Point defects in crystals that contain fluorine and their defect formation energy and maximum gap near the Fermi level

We report the defect formation energy and maximum gap near the Fermi level of 10 point defects in crystals that contain fluorine. The values were obtained from r2SCAN calculations in the unnamed plane-wave code.

```
crystal     crystal structure                                      defect  defect formation energy (eV)  max. gap near the Fermi level (eV)
Ba3CaCl4F4               I4mm  Ba vacancy (site 1 of 2), cell of 23 atoms                        10.212                               3.118
ZnF2                 P4_2/mnm                 F vacancy, cell of 23 atoms                         5.913                               3.221
KNiF3        cubic perovskite                 K vacancy, cell of 39 atoms                         5.379                               3.022
Cs3TeF                  Pm-3m                Te vacancy, cell of 34 atoms                         4.505                               2.089
RbAsF6                    R-3            O interstitial, cell of 25 atoms                         2.523                               4.615
CaF2                 fluorite            H interstitial, cell of 25 atoms                         2.511                               4.005
ThNa2F6                 P-62m            O interstitial, cell of 28 atoms                         2.507                               4.291
KBe2BO3F2                 R32            O interstitial, cell of 37 atoms                         2.296                               4.706
LuSc2F9                  Cmmm           Lu interstitial, cell of 25 atoms                         1.868                               4.562
MoBiF6                    R-3         Mo-on-Bi antisite, cell of 32 atoms                        -0.013                               2.042
```

The highest defect formation energy in the table belongs to the Ba vacancy in Ba3CaCl4F4, at 10.212 eV, and the lowest defect formation energy to the Mo-on-Bi antisite in MoBiF6, at -0.013 eV. For these crystals, knowing the defect formation energy says little about the maximum gap near the Fermi level.

We consider neutral defects only. Their energies are computed for atoms exchanged with the pure elements.